**Gallium-doped crystals: distance to the site's neighbours and maximum gap near the Fermi level**

Calculations with HSE06 in VASP 6.6.1 supply the distance to the site's neighbours and maximum gap near the Fermi level of 11 gallium-doped crystals, and these values make up the table below.

```
crystal     crystal structure                      defect  mean distance to neighbours (Å)  max. gap near the Fermi level (eV)
SiC2N4                  Pn-3m  Ga-doped, cell of 56 atoms                             1.68                               3.661
BN                zinc blende  Ga-doped, cell of 54 atoms                             1.78                               5.636
AlAgO2               P6_3/mmc  Ga-doped, cell of 32 atoms                             1.98                               2.821
GeN2                     Pa-3  Ga-doped, cell of 24 atoms                             2.05                               3.536
MgO                 rock salt  Ga-doped, cell of 32 atoms                             2.19                               4.094
Mg2C             antifluorite  Ga-doped, cell of 24 atoms                             2.28                               1.298
MgSiP2                  I-42d  Ga-doped, cell of 64 atoms                             2.35                               1.856
InAgSe2                 I-42d  Ga-doped, cell of 40 atoms                             2.43                               1.090
AlCdAsSe                  R3m  Ga-doped, cell of 28 atoms                             2.49                               1.826
AgInTe2                 P-4m2  Ga-doped, cell of 32 atoms                             2.66                               0.738
Cu2HgSiTe4              I-42m  Ga-doped, cell of 40 atoms                             2.74                               0.614
```

The maximum gap near the Fermi level is largest for Ga-doped BN, which reaches 5.636 eV, and smallest for Ga-doped Cu2HgSiTe4, which has 0.614 eV. On the whole, crystals with a larger distance to the site's neighbours have a smaller maximum gap near the Fermi level. One exception is Ga-doped MgO. Its distance to the site's neighbours of 2.19 Å exceeds the 1.98 Å of Ga-doped AlAgO2, while its maximum gap near the Fermi level, at 4.094 eV, is larger than that of Ga-doped AlAgO2, at 2.821 eV. Grouping the table, we obtain a mean maximum gap near the Fermi level of 4.278 eV for the 3 crystals that contain nitrogen and of 1.792 eV for all others.